The table below lists the calculated change in volume per atom and distance to the site's neighbours of 19 point defects in crystals that contain oxygen. All values were obtained with PET-OMat-S in UPET 0.3.1.

| crystal | crystal structure | defect | change in volume (%) | mean distance to neighbours (Å) |
|---|---|---|---|---|
| HfO2 | P4_2/nmc | 12.5% Fe | −1.04 | 1.9675 |
| ZnCdO2 | P3m1 | 25% N | −0.61 | 2.0945 |
| Ba2TiRuO6 | P4/mmm | 16.7% N | −0.51 | 1.9509 |
| Mg3Ti2O7 | Cmc2_1 | 25% V | −0.51 | 1.9628 |
| Ga2O3 | C2/m | 12.5% Ni | −0.18 | 2.0398 |
| Zn3CdO4 | Pm | Mg-doped, cell of 32 atoms | −0.06 | 2.0099 |
| Nb2O5 | C2/c | F-doped, cell of 28 atoms | 0.37 | 2.2714 |
| VAg3O4 | C2/c | F-doped, cell of 32 atoms | 0.90 | 1.8624 |
| AlGaO3 | C2/m | 16.7% Mg | 1.13 | 1.9409 |
| MgNi2O4 | I4_1/a | 12.5% Mn | 1.14 | 1.9305 |
| BaTiO3 | cubic perovskite | Nb-doped, cell of 40 atoms | 1.18 | 2.0327 |
| Sr2Co2O5 | P4/mmm | 25% Mn | 1.35 | 1.9034 |
| Sc2Si2O7 | Fd-3m | Cd-doped, cell of 44 atoms | 1.49 | 2.1653 |
| MgAl2O4 | R3m | Si-doped, cell of 28 atoms | 1.85 | 1.9207 |
| BaCu2O2 | I4_1/amd | Cd-doped, cell of 30 atoms | 2.08 | 2.1903 |
| In2O3 | R-3c | Ce-doped, cell of 30 atoms | 2.16 | 2.3324 |
| Mg2SiO4 | Cmc2_1 | B-doped, cell of 42 atoms | 2.33 | 2.0680 |
| Li2BeSiO4 | C222_1 | 6.25% F | 2.63 | 1.7317 |
| NaLiCl2O8 | Amm2 | S-doped, cell of 24 atoms | 2.86 | 1.4807 |

In this table, the distance to the site's neighbours and the change in volume per atom show no clear relation to each other. Of all entries, HfO2 with 12.5% Fe shows the smallest change in volume per atom, −1.04 %, and S-doped NaLiCl2O8 the largest, 2.86 %. The mean change in volume per atom is 0.76 % for the crystals outside the group of 3 that contain silicon, and 2.15 % within that group. Although ZnCdO2 with 25% N and B-doped Mg2SiO4 are very close in distance to the site's neighbours, at 2.0945 Å and 2.0680 Å, their values of the change in volume per atom, −0.61 % and 2.33 %, are clearly apart.